### Computed band gaps for crystals of two elements

Using PySCF, the band gaps of 10 crystals of two elements were calculated with PBEsol0. The results are tabulated below. Structural relaxation had been carried out separately, with PBE, prior to these calculations. The mean atomic mass is not a calculated result. It follows directly from the chemical formula.

| crystal | mean atomic mass (u) | band gap (eV) |
|---|---|---|
| BaTe (rock salt) | 132.5 | 2.73 |
| SnTe (rock salt) | 123.2 | 0.80 |
| In2Te3 (Imm2) | 122.5 | 1.20 |
| PbS (rock salt) | 119.6 | 1.45 |
| InAs (wurtzite) | 94.9 | 0.67 |
| CaTe (rock salt) | 83.8 | 3.05 |
| BaF2 (fluorite) | 58.4 | 9.28 |
| Si2Sn (P3m1) | 58.3 | 1.12 |
| Si5C3 (P-43m) | 22.1 | 0.00 |
| LiC (Immm) | 9.5 | 5.33 |

At the top of the range in band gap stands BaF2 with 9.28 eV. At the bottom stands Si5C3 with 0.00 eV. No consistent tendency links the mean atomic mass to the band gap among the listed crystals.